Data memo: minimum direct gaps of crystals that contain yttrium

The table lists the minimum direct gaps of 13 crystals that contain yttrium, calculated with r2SCAN+rVV10 in VASP. The geometries used here come from an earlier relaxation with PBE. The mean atomic mass is given for reference. It comes from the formula, not from the calculations.

| crystal | mean atomic mass (u) | minimum direct gap (eV) |
|---|---|---|
| YScN2 (P4/mmm) | 40.5 | 0.43 |
| Y2Sc5N7 (R-3m) | 35.8 | 1.09 |
| YGaN2 (P3m1) | 46.7 | 1.50 |
| YInN2 (I4_1/amd) | 57.9 | 1.67 |
| YMg2VO6 (Cc) | 28.4 | 2.50 |
| YCuO2 (P6_3/mmc) | 46.1 | 3.00 |
| YScAl2N4 (Pm) | 30.5 | 3.07 |
| YAl4N5 (I4/m) | 26.7 | 3.33 |
| YScO3 (P6_3/mmc) | 36.4 | 3.75 |
| YMg2NbO6 (Cc) | 32.6 | 3.96 |
| YAlO3 (cubic perovskite) | 32.8 | 3.98 |
| YAlO3 (P6_3/mmc) | 32.8 | 4.48 |
| La2YAlO6 (R-3) | 49.0 | 4.83 |

For these crystals, the minimum direct gap is not a useful indicator of the mean atomic mass. Mean minimum direct gap: 3.79 eV for the 7 crystals that contain oxygen, 1.85 eV for the rest. Of all entries, La2YAlO6 has the largest minimum direct gap (4.83 eV). The smallest belongs to YScN2 (0.43 eV).